This brief covers 11 films that contain aluminium. For each, it gives minimum direct gap and ionisation energy. The values come from PBE calculations run in the unnamed plane-wave code.

```
crystal,crystal structure,film,minimum direct gap (eV),ionisation energy (eV)
ScAlO3(11-20),R3c,7.7 Å,3.74,6.6
AlAgSe2(110),I-42d,4.3 Å,2.94,6.1
Al5InN6(10-10),P31m,14.4 Å,2.44,6.0
AlP(10-10),wurtzite,10.1 Å,1.96,5.7
AlN(110),zinc blende,13.9 Å,2.79,5.6
Al2GaIn2P5(11-20),R3m,8.0 Å,1.67,5.5
Al5P3N2(11-20),R3m,5.4 Å,0.73,5.3
AlGaInBSb4(010),Cm,8.5 Å,0.99,4.8
Al2TeC(11-20),R3m,5.4 Å,0.23,4.4
Sc2AlN3(110),I4/mmm,8.8 Å,0.78,3.6
Sc3AlN4(010),C2/m,6.2 Å,1.36,3.5
```

The minimum direct gap and the ionisation energy tend to rise together. Crystals with a larger minimum direct gap mostly have a higher ionisation energy. Sc3AlN4(010) goes against this trend. Its minimum direct gap is larger than that of Al5P3N2(11-20), 1.36 eV against 0.73 eV. Yet its ionisation energy is lower, 3.5 eV against 5.3 eV. The minimum direct gap spans from 0.23 eV for Al2TeC(11-20) to 3.74 eV for ScAlO3(11-20).